Crystals of space group R3m: calculated effective hole mass and basal-plane lattice thermal conductivity at 300 K

Below are 6 crystals of space group R3m. For each one, unnamed-code calculations at the r2SCAN level give the effective hole mass and basal-plane lattice thermal conductivity at 300 K shown.

```
crystal,hole mass (mₑ),basal-plane lattice thermal conductivity at 300 K (W/(m K))
AlIn4N5,0.13,54.5
AlGa4As5,0.14,39.0
Al2Ga3As5,0.18,40.8
Zn2Cd3Te5,0.24,4.4
AlGa2In2P5,0.26,37.7
Al4CdAs4Se,0.30,20.9
```

The basal-plane lattice thermal conductivity at 300 K is highest for AlIn4N5, at 54.5 W/(m K), and lowest for Zn2Cd3Te5, at 4.4 W/(m K). You can see a tendency for the effective hole mass to be smaller where the basal-plane lattice thermal conductivity at 300 K is higher. Al2Ga3As5 does not fit this tendency: its basal-plane lattice thermal conductivity at 300 K is higher than that of AlGa4As5 (40.8 W/(m K) against 39.0 W/(m K)), yet its effective hole mass is larger, 0.18 mₑ against 0.14 mₑ.